For 16 crystals that contain mercury, the volume per atom and density were calculated with PBEsol using Quantum ESPRESSO 7.5, and the results are collected in the table below. The mean atomic mass is not a result of the calculations. It follows directly from the chemical formula.

\begin{tabular}{lrrrr}
\hline
crystal & structure & mean atomic mass (u) & volume per atom (Å³) & density (g/cm³) \\
\hline
Hg3Pb3Te4Se2 & P3m1 & 157.64 & 37.845 & 6.92 \\
MnHgTe2 & P-3m1 & 127.68 & 25.652 & 8.27 \\
Cd5HgSe6 & P-3m1 & 103.04 & 22.488 & 7.61 \\
ZnHgSe2O8 & Pm & 45.99 & 13.028 & 5.86 \\
Zn3Cd2HgS6 & Pm & 67.83 & 21.914 & 5.14 \\
Hg4Te3Se & R3m & 158.02 & 33.287 & 7.88 \\
Zn3HgTe3Se & R3m & 107.31 & 28.155 & 6.33 \\
Zn3HgSeS3 & P3m1 & 71.49 & 21.409 & 5.54 \\
LiHg3O2 & R-3m & 106.78 & 19.159 & 9.26 \\
Hg3Pb2Te5 & I-4m2 & 165.42 & 38.993 & 7.04 \\
HgCdSe2 & P6\_3mc & 117.74 & 28.597 & 6.84 \\
CdHgSeS & Pmm2 & 106.01 & 26.816 & 6.56 \\
Zn2CdHg3O6 & P3m1 & 78.41 & 15.021 & 8.67 \\
HgGeTeSe & P4/mmm & 119.95 & 24.556 & 8.11 \\
MgCd2Hg3O6 & Cm & 78.91 & 16.036 & 8.17 \\
NaAgHgO2 & I4mm & 72.69 & 15.311 & 7.88 \\
\hline
\end{tabular}

The volume per atom ranges from 13.028 Å³ for ZnHgSe2O8 to 38.993 Å³ for Hg3Pb2Te5. Crystals with a larger volume per atom tend to have a higher mean atomic mass as well, although the trend is not perfect. The trend does not hold everywhere. Compare Zn3Cd2HgS6 and Zn2CdHg3O6, with a volume per atom of 21.914 Å³ and 15.021 Å³ respectively. Although Zn3Cd2HgS6 has the larger volume per atom, its mean atomic mass of 67.83 u is lower than the 78.41 u found for Zn2CdHg3O6.